Computed density of states near the Fermi level and formation energy, crystals that contain molybdenum

The table gives density of states near the Fermi level and formation energy for 7 crystals that contain molybdenum, calculated with r2SCAN+rVV10 in the unnamed plane-wave code. Mean atomic mass is not a calculated result. It follows from the formula.

| crystal | DOS within 0.2 eV of the Fermi level (states/eV per atom) | formation energy (eV/atom) | mean atomic mass (u) |
|---|---|---|---|
| Ti2MoSe2S4 (P3m1) | 0.287 | −1.205 | 53.1 |
| PtMoS4 (C2/m) | 0.499 | −0.494 | 69.9 |
| Mo2N (P-31m) | 0.624 | −0.363 | 68.6 |
| Ti2AlMo (Heusler) | 0.663 | −0.358 | 54.7 |
| IrMo (R-3m) | 0.745 | −0.105 | 144.1 |
| Ni4Mo (I4/m) | 0.975 | −0.041 | 66.1 |
| AlFe2Mo (Heusler) | 0.784 | 0.013 | 58.7 |

As a rule, though with exceptions, a crystal with a higher formation energy here also has a higher density of states near the Fermi level. AlFe2Mo and Ni4Mo are an exception. The formation energy of AlFe2Mo, 0.013 eV/atom, exceeds that of Ni4Mo, −0.041 eV/atom, yet the density of states near the Fermi level of AlFe2Mo is lower: 0.784 states/eV per atom against 0.975 states/eV per atom. At the top of the range in density of states near the Fermi level stands Ni4Mo, with 0.975 states/eV per atom. At the bottom stands Ti2MoSe2S4, with 0.287 states/eV per atom.